**Calculated longitudinal speeds of sound across crystals of space group Cmmm**

Calculations with PET-OMat-S in UPET supply the longitudinal speeds of sound of the 11 crystals of space group Cmmm gathered in the following table. Only the mean atomic mass was not calculated, since it follows directly from the formula.

```
crystal    longitudinal speed of sound (km/s)  mean atomic mass (u)
Al3Fe5                                   6.22                    45
ScTaIn2                                  4.16                   114
Y3HfN4                                   6.88                    63
WMoO6                                    7.72                    47
Ti2AlGa                                  6.20                    48
Ti8CN7                                   9.66                    31
LaNiCu4                                  4.36                    75
Ti3NbCo12                                6.05                    59
Co2NiPt                                  4.98                    93
Al4SbAs2P                                5.19                    51
MnCu5                                    4.80                    62
```

As a rule, the mean atomic mass tends to be lower where the longitudinal speed of sound is higher. One exception is Y3HfN4: its longitudinal speed of sound is higher than that of Al4SbAs2P (6.88 km/s against 5.19 km/s), yet its mean atomic mass, 63 u, is higher than that of Al4SbAs2P, 51 u. Between ScTaIn2 and Ti8CN7 lies the full spread in longitudinal speed of sound, from 4.16 km/s to 9.66 km/s. On average, the longitudinal speed of sound is 7.30 km/s for the 3 crystals that contain titanium, against 5.54 km/s for the rest.